We report calculated defect formation energy and maximum shift of a host atom for 14 oxygen interstitials. Calculations used MACE-MPA-0+D3(BJ) in MACE.

| crystal | crystal structure | defect | defect formation energy (eV) | max. shift of a host atom (Å) |
|---|---|---|---|---|
| LiH2BrO | Cmcm | O interstitial, cell of 41 atoms | 0.3 | 0.4 |
| BaS2 | C2/c | O interstitial, cell of 25 atoms | −1.5 | 0.3 |
| ThSiO4 | I4_1/amd | O interstitial, cell of 37 atoms | 1.5 | 0.5 |
| Hf5Se9S | P3m1 | O interstitial, cell of 46 atoms | −2.1 | 2.1 |
| Mg4SiGeO8 | P3m1 | O interstitial, cell of 29 atoms | 1.6 | 0.9 |
| ZnGeN2 | R3m | O interstitial, −0.8% biaxial strain in the (0001) plane, cell of 29 atoms | 1.0 | 0.6 |
| K2TaNbO6 | Amm2 | O interstitial, cell of 31 atoms | 1.5 | 0.7 |
| MgZnO2 | R3m | O interstitial, cell of 29 atoms | 1.1 | 0.8 |
| Ta2NbSbO10 | Cm | O interstitial, cell of 29 atoms | 0.6 | 0.7 |
| SiC | P6_3mc | O interstitial, cell of 49 atoms | 1.9 | 0.5 |
| LaYCl6 | P-6 | O interstitial, cell of 25 atoms | 0.3 | 0.9 |
| Cu2O | Pn-3m | O interstitial, cell of 25 atoms | −0.6 | 0.4 |
| CaCl2 | fluorite | O interstitial, cell of 25 atoms | 0.5 | 0.6 |
| Sr3GeO5 | P-43m | O interstitial, cell of 37 atoms | −0.3 | 0.2 |

The O interstitial in Hf5Se9S has the largest maximum shift of a host atom in the table (2.1 Å), and the O interstitial in Sr3GeO5 has the smallest maximum shift of a host atom (0.2 Å). No correlation between maximum shift of a host atom and defect formation energy can be identified from these values.

The defects considered carry no charge, and the elemental phases serve as the source and sink of exchanged atoms.